Below are 12 crystals of space group P3m1. Their density of states near the Fermi level and volume per atom were computed at the r2SCAN level with the unnamed plane-wave code. The mean atomic masses require no calculation. They are taken from the formulas.

| crystal | DOS within 0.2 eV of the Fermi level (states/eV per atom) | mean atomic mass (u) | volume per atom (Å³) |
|---|---|---|---|
| HfNbRu2N4 | 0.4 | 66.2 | 12.5 |
| ZrCuN2 | 0.9 | 45.7 | 11.9 |
| Cu2AgRu | 0.8 | 84.0 | 13.6 |
| CoNi2W2Si4 | 0.3 | 72.9 | 13.9 |
| TiNb2GeC4 | 0.4 | 44.3 | 13.4 |
| AlCuPt | 0.4 | 95.2 | 14.0 |
| Ag2AuSb | 0.3 | 133.6 | 20.0 |
| SiGe2Pb | 0.1 | 95.1 | 26.2 |
| Ti3Al2WC2 | 0.3 | 50.7 | 13.6 |
| AgIrRuMo | 0.7 | 124.3 | 15.1 |
| Ge2Sn | 0.0 | 88.0 | 26.8 |
| TaVMoC3 | 0.5 | 60.6 | 10.2 |

The volume per atom ranges from 10.2 Å³ for TaVMoC3 to 26.8 Å³ for Ge2Sn. So Ge2Sn has the largest value, and TaVMoC3 has the smallest. Next we compare the mean atomic mass with the volume per atom. Crystals with a higher mean atomic mass mostly have a larger volume per atom as well.

An exception to the trend: AgIrRuMo has a higher mean atomic mass than Ge2Sn (124.3 u against 88.0 u), but a smaller volume per atom (15.1 Å³ against 26.8 Å³). The mean volume per atom depends on the group. It is 22.1 Å³ for the 3 crystals that contain germanium. It is 13.9 Å³ for those that do not.